We consider 18 crystals that contain cobalt. Their band gap on the k-point mesh and maximum atomic spin moment were calculated at the r2SCAN level with VASP and are listed in the table. The geometries were taken from a preceding relaxation with PBE+U. A gap below 0.1 eV counts as zero.

| crystal | structure | gap on the k-point mesh (eV) | max. spin moment of an atom (μB) |
|---|---|---|---|
| InCo8O13 | R-3 | 0.00 | 2.69 |
| CoAg2PdF7 | Imma | 0.00 | 2.79 |
| Mn4CoHgO8 | F-43m | 0.00 | 3.88 |
| Fe2Co3O6 | Pnnm | 0.28 | 3.91 |
| Ta2VCo2O8 | C2/c | 0.30 | 2.65 |
| NbCoF6 | P4_2/mcm | 0.36 | 2.80 |
| Na14Co2O9 | P-3 | 0.46 | 2.57 |
| Mn3CoAg2O8 | R3m | 0.51 | 3.10 |
| Ba2SrCo2O6 | I4/mmm | 0.72 | 2.74 |
| CoGe2PbO7 | Cmcm | 0.96 | 3.09 |
| La3CoSnO8 | Cmcm | 0.99 | 2.94 |
| Zn2Co2OF6 | I4_1/amd | 1.00 | 2.74 |
| Co2WMoO8 | C2/m | 1.13 | 2.71 |
| Ba3SrCo2O6 | Cc | 1.52 | 2.49 |
| BaCo2Ge2O7 | Cmcm | 1.54 | 2.64 |
| NaMn2CoO6 | C2/m | 1.74 | 2.94 |
| CrCoAgF6 | P-31c | 1.93 | 2.91 |
| CsRbCoF4 | Pnma | 2.51 | 2.69 |

The maximum atomic spin moment does not follow the band gap on the k-point mesh in any evident way here.